In SIESTA, with LDA, the minimum direct gap, ionisation energy and electron affinity were calculated for 7 films with (11-20) faces, and the table reports the results. All calculations start from structures previously relaxed with r2SCAN.

```
crystal             crystal structure              film  minimum direct gap (eV)  ionisation energy (eV)  electron affinity (eV)
Si(11-20)                         R-3  16.4 Å, H-capped                    0.278                    4.45                     4.2
ScInCu2O4(11-20)                P-3m1             8.1 Å                    0.675                    4.73                     4.1
CdHg2Te3(11-20)                  P3m1             6.9 Å                    1.150                    5.25                     4.1
Ga2InB2Sb5(11-20)                 R3m             4.1 Å                    1.194                    5.16                     4.0
ZnCd4Te4Se(11-20)                 R3m             8.9 Å                    1.431                    5.57                     4.1
MgZn2Cd2Te5(11-20)                R3m             8.9 Å                    1.788                    5.51                     3.7
Al2O3(11-20)                      R3m             7.5 Å                    3.357                    7.03                     3.8
```

The minimum direct gap ranges from 0.278 eV for Si(11-20) to 3.357 eV for Al2O3(11-20). Crystals with a higher ionisation energy mostly have a larger minimum direct gap as well. An exception is CdHg2Te3(11-20) against Ga2InB2Sb5(11-20): CdHg2Te3(11-20) has the higher ionisation energy of the two (5.25 eV against 5.16 eV), yet its minimum direct gap of 1.150 eV is smaller than that of Ga2InB2Sb5(11-20) (1.194 eV).